We calculate the net spin moments per atom of 19 crystals that contain strontium with LAK, using VASP 6.6.1, and collect the values in the table below. We use crystal structures that were relaxed beforehand with r2SCAN. Unlike the other values, the mean atomic mass follows from the formula and requires no calculation.

| crystal | structure | mean atomic mass (u) | net moment per atom (μB) |
|---|---|---|---|
| SrTiFe2O6 | P4/mmm | 34.3 | 0.96 |
| Sr3Mn2O8 | R-3m | 38.5 | 0.31 |
| SrYFe2O5 | P4/mmm | 40.9 | 0.99 |
| Sr2NbFeO6 | P4/mmm | 42.0 | 0.49 |
| Sr2TiRuO6 | P4/mmm | 42.0 | 0.20 |
| Sr2MnO4 | I4/mmm | 42.0 | 0.00 |
| Sr2MnMoO6 | Fm-3m | 42.2 | 0.42 |
| SrTiRu2O6 | P4/mmm | 43.4 | 0.32 |
| Sr4TiRuO8 | Cmmm | 44.8 | 0.14 |
| Sr3HfMn2O9 | P4/mmm | 46.3 | 0.41 |
| Sr2ZrRuO6 | I4/m | 46.4 | 0.20 |
| SrRuO3 | I4/mcm | 47.3 | 0.40 |
| Sr2MgReO6 | I4/m | 48.2 | 0.10 |
| Sr2RuSnO6 | I4/m | 49.1 | 0.20 |
| Sr2TaFeO6 | P4/mmm | 50.8 | 0.49 |
| Sr2NiReO6 | I4/m | 51.6 | 0.30 |
| Sr2HfRuO6 | I4/m | 55.1 | 0.20 |
| Sr2WMoO6 | Fm-3m | 55.1 | 0.20 |
| SrMnAuAs2 | I-4m2 | 97.9 | 0.83 |

Across the table, the mean atomic mass gives no clear indication of the net spin moment per atom. With 42.0 u and 42.2 u, the mean atomic mass of Sr2MnO4 and Sr2MnMoO6 is almost equal, while the net spin moment per atom is 0.00 μB for Sr2MnO4 and 0.42 μB for Sr2MnMoO6.